This entry covers 14 crystals of four elements. Their volume per atom and effective electron mass were calculated with PBE, using GPAW.

```
crystal     structure  volume per atom (Å³)  electron mass (mₑ)
BaCd2AsP         P4mm                30.505                 0.2
ZnSnSeS          P3m1                29.078                 0.4
Na2Sb2TeS3         Cm                26.231                 0.2
Zn5SnSe3S3       P3m1                23.748                 0.8
BaCa3Cl4F4       I4mm                19.606                 0.7
Na2YAuF6        Fm-3m                19.537                 0.6
CaMgZnO3         P3m1                14.071                 0.3
TiSnPb2O6       Fm-3m                13.207                 0.3
Sc2HfPbO6      P4/mmm                12.830                 0.4
ScAl2InN4        Aem2                12.780                 0.3
Sr3Ti2SnO9     P4/mmm                12.777                 0.6
AlInCu2O4        P312                12.193                 0.5
Cd2GeSnO6          R3                11.770                 0.2
ZrSi3Ge2N8       C2/m                10.036                 0.4
```

- Of all entries, BaCd2AsP shows the largest volume per atom (30.505 Å³). The smallest volume per atom belongs to ZrSi3Ge2N8 (10.036 Å³).
- These data show no clear trend of volume per atom with effective electron mass.
- The 3 crystals that contain sulfur have a mean volume per atom of 26.352 Å³. The others have a mean of 15.392 Å³.

Measured volumes are usually slightly smaller than those from PBE. So the densities here are likely slightly too low.